The table below lists the density, elastic constant C44 and elastic constant C13 of 8 crystals of space group P3m1 that contain sulfur, all calculated with MACE-MPA-0 in MACE 0.3.16.

| crystal | density (g/cm³) | C44 (GPa) | C13 (GPa) |
|---|---|---|---|
| ZnBeS2 | 3.32 | 32 | 42.7 |
| MgZnHgS3 | 4.55 | 17 | 38.5 |
| Mg3Hg5SeS7 | 5.50 | 13 | 33.9 |
| MgZnCd2Se2S2 | 4.30 | 14 | 31.0 |
| Zn4Hg4Te3SeS4 | 6.22 | 14 | 29.6 |
| Hg2SeS | 7.32 | 11 | 29.6 |
| Hg4TeSe2S | 7.37 | 12 | 26.4 |
| Cd6TeSe4S | 5.19 | 12 | 26.1 |

As a rough rule in this table, the elastic constant C44 is lower for crystals whose density is higher, although not every pair follows it. This does not hold for Zn4Hg4Te3SeS4 and Cd6TeSe4S: the density of Zn4Hg4Te3SeS4 is higher (6.22 g/cm³ compared with 5.19 g/cm³), but its elastic constant C44 is higher, 14 GPa against 12 GPa.

The 5 crystals that contain mercury have a mean density of 6.19 g/cm³, against 4.27 g/cm³ for the rest. Of all the entries, Hg4TeSe2S shows the highest density (7.37 g/cm³) and ZnBeS2 the lowest (3.32 g/cm³).